Using UPET at the PET-MAD-S 1.6 level, we obtain the mean nearest-neighbour distance and surface energy for 11 films with (110) faces. The table below summarizes them.

\begin{tabular}{lrrrr}
\hline
crystal & crystal structure & film & mean nearest-neighbour distance (Å) & surface energy (J/m²) \\
\hline
ZrOs(110) & CsCl type & 13.9 Å & 2.78 & 2.60 \\
Al2O3(110) & C2/m & 11.3 Å & 1.75 & 2.48 \\
WSiGe(110) & I4mm & 9.2 Å & 2.57 & 1.76 \\
TaNbC2(110) & P4/mmm & 8.9 Å & 2.14 & 1.45 \\
BeSnAs2(110) & I-42d & 11.9 Å & 2.34 & 0.84 \\
LaC2(110) & I4/mmm & 8.3 Å & 1.74 & 0.61 \\
Sn(110) & I4\_1/amd & 10.5 Å & 3.00 & 0.54 \\
InSb(110) & zinc blende & 18.8 Å & 2.82 & 0.47 \\
CdS(110) & zinc blende & 10.3 Å & 2.49 & 0.46 \\
ZnTe(110) & zinc blende & 8.7 Å & 2.60 & 0.35 \\
Na2BrF(110) & P4/mmm & 11.2 Å & 2.50 & -0.07 \\
\hline
\end{tabular}

For the mean nearest-neighbour distance, Sn(110) marks the upper end of the table at 3.00 Å, and LaC2(110) marks the lower end at 1.74 Å. The surface energy does not follow the mean nearest-neighbour distance in any evident way here. For WSiGe(110) the mean nearest-neighbour distance is 2.57 Å, for ZnTe(110) it is 2.60 Å, almost the same. The surface energy, in contrast, differs clearly: 1.76 J/m² and 0.35 J/m².